### Calculated density, volume per atom and band gap of crystals of three elements

The table below lists the density, volume per atom and band gap of 16 crystals of three elements, as calculated with LAK in VASP 6.6.1. Of the quantities listed, only the mean atomic mass is independent of the calculations, since it is fixed by the formula.

| crystal | density (g/cm³) | volume per atom (Å³) | mean atomic mass (u) | band gap (eV) |
|---|---|---|---|---|
| KMgF3 (cubic perovskite) | 3.216 | 12.43 | 24.1 | 8.33 |
| ZrSiO4 (P321) | 2.509 | 20.22 | 30.6 | 4.63 |
| LiBS2 (I-42d) | 2.273 | 14.95 | 20.5 | 3.18 |
| Mg2ZnTe3 (I-4m2) | 4.147 | 33.15 | 82.8 | 2.43 |
| Ca3AsBr3 (Pm-3m) | 3.416 | 30.20 | 62.1 | 2.18 |
| Mg3CdO4 (Pm-3m) | 4.791 | 10.80 | 31.2 | 2.07 |
| Hf3GeO8 (Cmmm) | 9.714 | 10.49 | 61.3 | 2.02 |
| CsPbI3 (cubic perovskite) | 4.537 | 52.76 | 144.2 | 2.00 |
| Zr5Bi3Sb (P6_3/mcm) | 9.052 | 24.56 | 133.9 | 0.00 |
| NbSiC2 (P-4m2) | 4.733 | 12.72 | 36.3 | 0.00 |
| CrMoO6 (P4/mmm) | 3.934 | 12.87 | 30.5 | 0.00 |
| GaAlAs2 (R-3m) | 5.321 | 19.24 | 61.6 | 0.00 |
| AlCu2Pt (R-3m) | 10.372 | 13.97 | 87.3 | 0.00 |
| TiAl2Ni (P4/mmm) | 4.695 | 14.19 | 40.1 | 0.00 |
| CdPbP2 (I-42d) | 5.558 | 28.50 | 95.4 | 0.00 |
| ScNbB4 (P6/mmm) | 5.143 | 9.75 | 30.2 | 0.00 |

The volume per atom ranges from 9.75 Å³ for ScNbB4 to 52.76 Å³ for CsPbI3. Crystals with a higher mean atomic mass tend, on the whole, to have a larger volume per atom as well. Hf3GeO8 departs from this trend. Its mean atomic mass is higher than that of LiBS2 (61.3 u against 20.5 u), yet its volume per atom is smaller (10.49 Å³ against 14.95 Å³). A similar exception is presented by AlCu2Pt and ZrSiO4. Of the two, AlCu2Pt has the higher mean atomic mass (87.3 u and 30.6 u, respectively), while its volume per atom of 13.97 Å³ is nonetheless smaller than the value of 20.22 Å³ obtained for ZrSiO4.